# Computed band gap and effective electron mass of crystals of four elements

The table below lists the band gap and effective electron mass of 11 crystals of four elements, calculated with PBE in GPAW. No calculation lies behind the mean atomic mass, which is determined by the composition given in the formula.

```
crystal,structure,band gap (eV),electron mass (mₑ),mean atomic mass (u)
Cs2MnSnTe4,Fddd,0.6,0.4,118.73
HfGeSn2N4,Cm,1.3,0.5,68.07
Ba2ZrPbO6,Fm-3m,2.1,0.4,66.91
Ti2SnPb3O9,Pm,2.0,1.5,65.34
KZr2BiO6,Amm2,3.4,1.1,52.65
Na2TaNbS6,R3,1.0,0.5,51.22
Y3Sc2In3N8,Pm,1.2,0.2,50.82
SrAlGeH,P3m1,0.7,0.2,47.06
Li2Zn2AsP,R3m,0.9,0.1,41.76
Li4CuAgP2,R3m,0.6,0.1,32.64
Mg2TiSiO6,R3,3.4,2.1,22.06
```

Averaged over the 4 crystals that contain oxygen, the effective electron mass is 1.3 mₑ, against 0.3 mₑ for the rest. There is a broad tendency for the effective electron mass to follow the band gap, so that a larger band gap mostly comes with a larger effective electron mass. Among the crystals that break the pattern are Li2Zn2AsP and Cs2MnSnTe4, where a larger band gap for Li2Zn2AsP (0.9 eV against 0.6 eV) goes with a smaller effective electron mass (0.1 mₑ against 0.4 mₑ). As is usual for PBE, the calculated band gaps are expected to be smaller than measured ones.